The band gap, maximum zone-centre phonon frequency without LO shift, Fermi velocity and volume per atom of crystals that contain yttrium from calculation

The table lists the band gap, maximum zone-centre phonon frequency without LO shift, Fermi velocity and volume per atom of 9 crystals that contain yttrium, calculated with PBEsol in the unnamed code.

\begin{tabular}{lrrrrr}
\hline
crystal & structure & band gap (eV) & max. phonon at Γ, no LO shift (cm⁻¹) & mean Fermi velocity (×10⁵ m/s) & volume per atom (Å³) \\
\hline
YAu & CsCl type & 0.000 & 104 & 6.1 & 22.4 \\
YSn3 & Fm-3m & 0.000 & 108 & 6.1 & 26.6 \\
SmY & NiAs type & 0.000 & 117 & 0.7 & 32.2 \\
ThY & CsCl type & 0.000 & 131 & 3.5 & 30.8 \\
Y2ZnPt & P4/mmm & 0.000 & 188 & 4.6 & 21.2 \\
YGa2 & P6/mmm & 0.000 & 276 & 6.4 & 20.2 \\
YHfC2 & R-3m & 0.000 & 596 & 6.0 & 13.8 \\
YNbC2 & R-3m & 0.000 & 659 & 5.1 & 12.9 \\
YC2 & I4/mmm & 0.000 & 1647 & 9.4 & 13.5 \\
\hline
\end{tabular}

At the top of the maximum zone-centre phonon frequency without LO shift scale stands YC2 with 1647 cm⁻¹, at the bottom YAu with 104 cm⁻¹. Ordered by maximum zone-centre phonon frequency without LO shift, the crystals fall roughly into the reverse order of volume per atom. One departure from this trend concerns SmY and YAu. Although the maximum zone-centre phonon frequency without LO shift of SmY is higher (117 cm⁻¹ versus 104 cm⁻¹), its volume per atom is larger (32.2 Å³ versus 22.4 Å³). A mean maximum zone-centre phonon frequency without LO shift of 967 cm⁻¹ is found for the 3 crystals that contain carbon, compared with 154 cm⁻¹ for all others.